For each of 12 point defects in crystals that contain indium, the maximum shift of a host atom and outward shift of the neighbours given in the table were obtained from PBE calculations carried out with VASP 6.6.1.

```
crystal    crystal structure                                                     defect  max. shift of a host atom (Å)  mean outward shift of neighbours (Å)
In4AsP2N                 R3m                          P-on-N antisite, cell of 32 atoms                            0.2                                  0.23
AlGa3InN5                 Cm                 Ga vacancy (site 1 of 3), cell of 29 atoms                            0.3                                  0.23
YAlInN3                 P3m1                               Al vacancy, cell of 23 atoms                            0.2                                  0.17
GaInAs2                  R3m                        In-on-Ga antisite, cell of 28 atoms                            0.1                                  0.14
In4Sb3As               P-4m2          In-on-Sb antisite (site 1 of 2), cell of 32 atoms                            0.1                                  0.02
AlIn4As5                 R3m          As-on-In antisite (site 3 of 4), cell of 30 atoms                            0.0                                 -0.03
LiInMo3O8               P3m1  O vacancy (next to 1 In, 1 Li and 2 Mo), cell of 25 atoms                            0.4                                 -0.06
GaIn3O6                   R3          Ga-on-In antisite (site 2 of 3), cell of 40 atoms                            0.2                                 -0.12
GaIn3P4                   Cm          Ga-on-In antisite (site 2 of 3), cell of 32 atoms                            0.1                                 -0.12
GaInSbAs                  Pm          Ga-on-In antisite (site 2 of 2), cell of 32 atoms                            0.1                                 -0.13
Ga3In5N8                 P-4          Ga-on-In antisite (site 1 of 4), cell of 32 atoms                            0.2                                 -0.16
In6Sb5As               P-4m2                 In vacancy (site 1 of 3), cell of 23 atoms                            0.4                                 -0.27
```

The 4 crystals that contain nitrogen have a mean outward shift of the neighbours of 0.12 Å, compared with -0.07 Å for the remaining ones. For the crystals listed, outward shift of the neighbours and maximum shift of a host atom appear to be unrelated, at least in any clear way.